**Crystals of space group R32: volumes per atom**

SevenNet calculations with SevenNet-l3i5 supplied the volumes per atom of the 9 crystals of space group R32 tabulated below. Unlike the other columns, the mean atomic mass requires no calculation beyond the formula.

\begin{tabular}{lrr}
\hline
crystal & mean atomic mass (u) & volume per atom (Å³) \\
\hline
VCr2N3 & 33 & 8.267 \\
VMo2N3 & 47 & 9.742 \\
VW2N3 & 77 & 9.899 \\
LaScAl2O6 & 33 & 10.496 \\
SrTi2SnO6 & 40 & 12.234 \\
HgPbO3 & 91 & 15.282 \\
LaYO3 & 55 & 16.337 \\
Nb3Ga2W3 & 121 & 16.584 \\
Zr3Te2S & 93 & 22.482 \\
\hline
\end{tabular}

The volume per atom and the mean atomic mass mostly rise together in this table. LaScAl2O6 runs against this tendency: its volume per atom of 10.496 Å³ is larger than that of VMo2N3 (9.742 Å³), yet its mean atomic mass, 33 u, is lower than the 47 u of VMo2N3. Down one group of the periodic table, with only one element changed, the volume per atom rises at each step: VCr2N3 8.267 Å³, VMo2N3 9.742 Å³, VW2N3 9.899 Å³.